### Calculated values of density, mean nearest-neighbour distance and minimum direct gap for crystals of space group Cmcm

Calculations with PBE in VASP were carried out for 9 crystals of space group Cmcm. The resulting density, mean nearest-neighbour distance and minimum direct gap are summarized in the table.

| crystal | density (g/cm³) | mean nearest-neighbour distance (Å) | minimum direct gap (eV) |
|---|---|---|---|
| BiAsO4 | 5.9 | 1.82 | 2.3 |
| LiCuO | 3.6 | 1.86 | 1.3 |
| Al2GaN3 | 4.4 | 1.90 | 2.3 |
| Na2WO4 | 4.4 | 1.95 | 4.6 |
| Hf3N2O3 | 9.0 | 2.09 | 3.4 |
| La3NbO7 | 6.2 | 2.17 | 3.1 |
| AlCl3 | 2.3 | 2.35 | 3.1 |
| Na2AuP | 5.1 | 2.67 | 0.4 |
| RbAu2Br3 | 5.8 | 2.82 | 1.5 |

For the crystals considered here, mean nearest-neighbour distance and minimum direct gap vary largely independently of each other. Values of the mean nearest-neighbour distance range from 1.82 Å for BiAsO4 to 2.82 Å for RbAu2Br3.